## Computed data for films that contain phosphorus: mean nearest-neighbour distance and ionisation energy

Listed below are the mean nearest-neighbour distance and ionisation energy of 11 films that contain phosphorus. All values were calculated with LDA in CP2K 2026.2.

| crystal | crystal structure | film | mean nearest-neighbour distance (Å) | ionisation energy (eV) |
|---|---|---|---|---|
| YPO4(110) | I4_1/amd | 7.3 Å | 1.66 | 7.6 |
| Al2PN(11-20) | P3m1 | 6.9 Å | 1.95 | 5.4 |
| Zn7Al7As2P5S7(11-20) | – | 13 Å, As at the surface | 2.30 | 5.8 |
| AlP(10-10) | wurtzite | 10.0 Å | 2.30 | 5.8 |
| Zn7Al7Sb2P5S7(11-20) | – | 13 Å, Sb at the surface | 2.31 | 5.6 |
| GaP(110) | zinc blende | 11.7 Å | 2.32 | 5.4 |
| Al3AsP2(100) | Pmn2_1 | 7.9 Å | 2.34 | 5.7 |
| GaTlAsP(11-20) | R3m | 6.2 Å | 2.41 | 5.2 |
| AlGaSbP(11-20) | R3m | 6.2 Å | 2.41 | 5.2 |
| AlIn2SbP2(010) | Imm2 | 4.3 Å | 2.45 | 4.7 |
| In2AsP(11-20) | P3m1 | 8.4 Å | 2.53 | 5.4 |

As a tendency, a lower ionisation energy is found together with a larger mean nearest-neighbour distance. Against this tendency, Al3AsP2(100) has a larger mean nearest-neighbour distance than Al2PN(11-20) (2.34 Å and 1.95 Å) and still a higher ionisation energy (5.7 eV and 5.4 eV). The same holds for In2AsP(11-20) and GaTlAsP(11-20): although the mean nearest-neighbour distance of In2AsP(11-20) (2.53 Å) is larger than that of GaTlAsP(11-20) (2.41 Å), the ionisation energy of In2AsP(11-20) (5.4 eV) is higher than that of GaTlAsP(11-20) (5.2 eV).